Table of minimum direct gap, surface energy and electron affinity for films with (11-20) faces

The table lists minimum direct gap, surface energy and electron affinity for 15 films with (11-20) faces, calculated at the PBEsol level with VASP.

<table>
<tr><th>crystal</th><th>crystal structure</th><th>film</th><th>minimum direct gap (eV)</th><th>surface energy (J/m²)</th><th>electron affinity (eV)</th></tr>
<tr><td>InCuO2(11-20)</td><td>R-3m</td><td>8.3 Å</td><td>0.288</td><td>0.983</td><td>4.329</td></tr>
<tr><td>InCuSe2(11-20)</td><td>R3m</td><td>8.2 Å</td><td>0.329</td><td>0.345</td><td>4.524</td></tr>
<tr><td>SrCd2Sb2(11-20)</td><td>P-3m1</td><td>7.1 Å</td><td>0.362</td><td>0.555</td><td>3.632</td></tr>
<tr><td>GaInAsN(11-20)</td><td>R3m</td><td>7.2 Å</td><td>0.463</td><td>0.023</td><td>4.371</td></tr>
<tr><td>Al2CuSiN4(11-20)</td><td>P-6m2</td><td>6.3 Å</td><td>0.472</td><td>1.860</td><td>4.766</td></tr>
<tr><td>SrCdSnH2(11-20)</td><td>P3m1</td><td>9.5 Å</td><td>0.643</td><td>0.599</td><td>3.812</td></tr>
<tr><td>AlGaInP3(11-20)</td><td>P3m1</td><td>5.9 Å</td><td>0.646</td><td>0.847</td><td>4.954</td></tr>
<tr><td>AlGaSbAs(11-20)</td><td>P3m1</td><td>8.4 Å</td><td>1.201</td><td>0.494</td><td>3.939</td></tr>
<tr><td>Ga2InSb3(11-20)</td><td>P3m1</td><td>4.4 Å</td><td>1.256</td><td>0.410</td><td>3.858</td></tr>
<tr><td>MgZn2CdO4(11-20)</td><td>P3m1</td><td>6.6 Å</td><td>1.270</td><td>0.952</td><td>4.419</td></tr>
<tr><td>Sn2PbSe3(11-20)</td><td>P-3m1</td><td>4.2 Å</td><td>1.381</td><td>0.251</td><td>3.507</td></tr>
<tr><td>ZnTe(11-20)</td><td>wurtzite</td><td>12.8 Å</td><td>1.831</td><td>0.299</td><td>3.391</td></tr>
<tr><td>GaIn4As2P3(11-20)</td><td>R3m</td><td>4.2 Å</td><td>1.831</td><td>0.491</td><td>3.675</td></tr>
<tr><td>LiAlO2(11-20)</td><td>R-3m</td><td>8.4 Å</td><td>3.542</td><td>2.201</td><td>2.312</td></tr>
<tr><td>ScAlO3(11-20)</td><td>R3m</td><td>8.0 Å</td><td>3.958</td><td>1.362</td><td>2.422</td></tr>
</table>

Crystals with a larger minimum direct gap mostly have a smaller electron affinity, though not without exception. MgZn2CdO4(11-20) and SrCd2Sb2(11-20) go against this tendency: MgZn2CdO4(11-20) has the larger minimum direct gap (1.270 eV against 0.362 eV), yet its electron affinity is larger (4.419 eV against 3.632 eV).